Distance to the site's neighbours and change in volume per atom for copper-doped crystals that contain nickel

Calculations with EAM in LAMMPS gave the distance to the site's neighbours and change in volume per atom shown here. The table contains 13 copper-doped crystals that contain nickel.

```
crystal     crystal structure                      defect  mean distance to neighbours (Å)  change in volume (%)
Fe3Co2Ni               P4/mmm  Cu-doped, cell of 24 atoms                            2.480                 0.525
TaNi5                   F-43m  Cu-doped, cell of 24 atoms                            2.769                 0.404
ZrNi3                P6_3/mmc  Cu-doped, cell of 24 atoms                            2.630                 0.400
ZrNi5                   F-43m  Cu-doped, cell of 24 atoms                            2.789                 0.348
Ti3Ni4                    R-3  Cu-doped, cell of 28 atoms                            2.740                 0.298
Fe3Co4Ni5                Amm2  Cu-doped, cell of 24 atoms                            2.523                 0.297
Ni                        fcc  Cu-doped, cell of 27 atoms                            2.499                 0.293
Fe2Co3Ni3                Pmmm  Cu-doped, cell of 32 atoms                            2.524                 0.281
FeNi6Pt                 Fm-3m  Cu-doped, cell of 32 atoms                            2.515                 0.219
CoNi2                  I4/mmm  Cu-doped, cell of 27 atoms                            2.505                 0.191
Ni7Pt                   Fm-3m  Cu-doped, cell of 32 atoms                            2.515                 0.161
FeCo3Ni3Pt              P-4m2  Cu-doped, cell of 32 atoms                            2.552                 0.043
FeNiPt2                P4/mmm  Cu-doped, cell of 32 atoms                            2.631                -0.038
```

The largest distance to the site's neighbours in the table belongs to Cu-doped ZrNi5, at 2.789 Å. The smallest belongs to Cu-doped Fe3Co2Ni, at 2.480 Å. The change in volume per atom varies without a clear pattern when the crystals are compared by distance to the site's neighbours.

The distance to the site's neighbours is almost equal for Cu-doped ZrNi3 (2.630 Å) and Cu-doped FeNiPt2 (2.631 Å). The change in volume per atom is 0.400 % for Cu-doped ZrNi3 and -0.038 % for Cu-doped FeNiPt2. Split the table by whether the crystals contain cobalt. The 5 that do have a mean distance to the site's neighbours of 2.517 Å. The others average 2.636 Å.